### Calculated work function, maximum atomic spin moment, surface energy and mean nearest-neighbour distance of films with (110) faces that contain oxygen

Each row gives the work function, maximum atomic spin moment, surface energy and mean nearest-neighbour distance of one of 7 films with (110) faces that contain oxygen, as calculated with PBEsol in the unnamed plane-wave code.

| crystal | crystal structure | film | work function (eV) | max. spin moment of an atom (μB) | surface energy (J/m²) | mean nearest-neighbour distance (Å) |
|---|---|---|---|---|---|---|
| EuO(110) | rock salt | 3.5 Å | 2.29 | 6.38 | 0.915 | 2.22 |
| Co2As2O7(110) | C2/m | 5.0 Å | 5.56 | 2.43 | 0.619 | 1.76 |
| NiMoO4(110) | Cmcm | 9.4 Å | 4.52 | 1.58 | 2.131 | 1.78 |
| VO2(110) | rutile | 9.6 Å | 5.32 | 1.27 | 0.572 | 1.84 |
| NbVO4(110) | I4_1md | 7.0 Å | 5.27 | 1.00 | 1.021 | 1.88 |
| NiAsO4(110) | I4_1md | 13.2 Å | 7.04 | 0.79 | 0.726 | 1.82 |
| NiCuO4(110) | Imma | 7.9 Å | 6.71 | 0.24 | 0.876 | 1.82 |

Of all entries, EuO(110) has the largest maximum atomic spin moment, at 6.38 μB, and NiCuO4(110) the smallest, at 0.24 μB. Where the work function is larger, the maximum atomic spin moment is mostly smaller. Co2As2O7(110) and NbVO4(110) do not fit. The work function is larger for Co2As2O7(110) (5.56 eV against 5.27 eV), while the maximum atomic spin moment of Co2As2O7(110) is larger (2.43 μB against 1.00 μB).